**Calculated formation energy, lattice parameter a and lattice parameter b of crystals of space group P2/m that contain nitrogen**

The table lists the formation energy, lattice parameter a and lattice parameter b of 9 crystals of space group P2/m that contain nitrogen, calculated with PET-MAD-S 1.6 in UPET.

| crystal | formation energy (eV/atom) | a (Å) | b (Å) |
|---|---|---|---|
| ZrTi2N3 | -1.9289 | 5.365 | 3.0964 |
| ZrHf5N6 | -1.9249 | 5.568 | 3.2124 |
| YSc4GaN6 | -1.7841 | 5.541 | 3.1944 |
| La4H2N3F | -1.7298 | 6.171 | 3.9752 |
| Ti2TaNbN4 | -1.5529 | 5.254 | 3.0306 |
| ZrNb2N3 | -1.3960 | 5.511 | 3.1763 |
| Sc2GaInN4 | -1.1064 | 5.413 | 3.1756 |
| YInB2N4 | -1.0260 | 5.375 | 3.5217 |
| WMo3N4 | -0.4653 | 4.910 | 2.8403 |

WMo3N4 marks the lower end of the lattice parameter a values with 4.910 Å, and La4H2N3F the upper end with 6.171 Å. A larger lattice parameter b tends to go with a larger lattice parameter a in this table. YInB2N4 departs from this tendency: its lattice parameter b is larger than that of YSc4GaN6 (3.5217 Å against 3.1944 Å), yet its lattice parameter a is smaller (5.375 Å against 5.541 Å).